Calculated Debye temperature, reflectance at 589 nm and longitudinal speed of sound for crystals that contain zinc

This table covers 11 crystals that contain zinc. Their Debye temperature, reflectance at 589 nm and longitudinal speed of sound were calculated in VASP at the PBEsol level.

| crystal | structure | elastic Debye temperature (K) | reflectance at 589 nm (%) | longitudinal speed of sound (km/s) |
|---|---|---|---|---|
| ZnGeO3 | R-3 | 467.9 | 14.0 | 6.47 |
| Ta2ZnO6 | P4_2/mnm | 468.7 | 19.5 | 6.11 |
| ZnO | zinc blende | 384.6 | 14.0 | 5.88 |
| ZnCdC2N4 | P-3m1 | 341.6 | 16.9 | 5.56 |
| ZnCdC2N4 | R-3m | 339.3 | 16.9 | 5.56 |
| ZnCu2GeS4 | I-42m | 358.2 | 26.7 | 5.46 |
| ZnS | P6_3mc | 355.6 | 22.3 | 5.45 |
| ZnCu2SiSe4 | I-42m | 286.9 | 30.6 | 4.61 |
| ZnSe | rock salt | 306.0 | 33.1 | 4.54 |
| Mg4ZnHgAs4 | P3m1 | 269.9 | 45.5 | 4.23 |
| Cu2ZnSnSe4 | I-42m | 246.2 | 29.1 | 4.16 |

Mg4ZnHgAs4 and Cu2ZnSnSe4 have nearly the same longitudinal speed of sound (4.23 km/s and 4.16 km/s) but clearly different reflectances at 589 nm (45.5 % and 29.1 %). Across the table, longitudinal speed of sound and reflectance at 589 nm mostly move in opposite directions, a higher longitudinal speed of sound usually meaning a lower reflectance at 589 nm. ZnSe runs against this trend: its longitudinal speed of sound is higher than that of Cu2ZnSnSe4 (4.54 km/s against 4.16 km/s), yet its reflectance at 589 nm, at 33.1 %, is higher than the 29.1 % of Cu2ZnSnSe4. Taken as a group, the 3 crystals that contain oxygen have a mean reflectance at 589 nm of 15.8 %, while the others have one of 27.6 %.